**Crystals of three elements: transverse speed of sound and formation energy**

All values in the table are calculated. They cover the transverse speed of sound and formation energy of 8 crystals of three elements and come from PBEsol+D3 runs in SIESTA.

```json
[
  {"crystal": "CuSbN2 (I-42d)", "transverse speed of sound (km/s)": 2.30, "formation energy (eV/atom)": 0.39},
  {"crystal": "Zn3Te2Se (P3m1)", "transverse speed of sound (km/s)": 1.94, "formation energy (eV/atom)": -0.30},
  {"crystal": "Cd4TeSe3 (P-43m)", "transverse speed of sound (km/s)": 1.53, "formation energy (eV/atom)": -0.45},
  {"crystal": "Cd4TeS3 (P3m1)", "transverse speed of sound (km/s)": 1.54, "formation energy (eV/atom)": -0.59},
  {"crystal": "In2HgS4 (I-4)", "transverse speed of sound (km/s)": 1.77, "formation energy (eV/atom)": -0.64},
  {"crystal": "KBiO3 (R-3)", "transverse speed of sound (km/s)": 2.05, "formation energy (eV/atom)": -1.24},
  {"crystal": "Mg4TeS3 (P3m1)", "transverse speed of sound (km/s)": 2.31, "formation energy (eV/atom)": -1.33},
  {"crystal": "Rb4HCl3 (P4/mmm)", "transverse speed of sound (km/s)": 1.71, "formation energy (eV/atom)": -1.79}
]
```

Mg4TeS3 has the highest transverse speed of sound in the table (2.31 km/s), and Cd4TeSe3 the lowest transverse speed of sound (1.53 km/s). The values give no clear sign that formation energy and transverse speed of sound are connected in this set.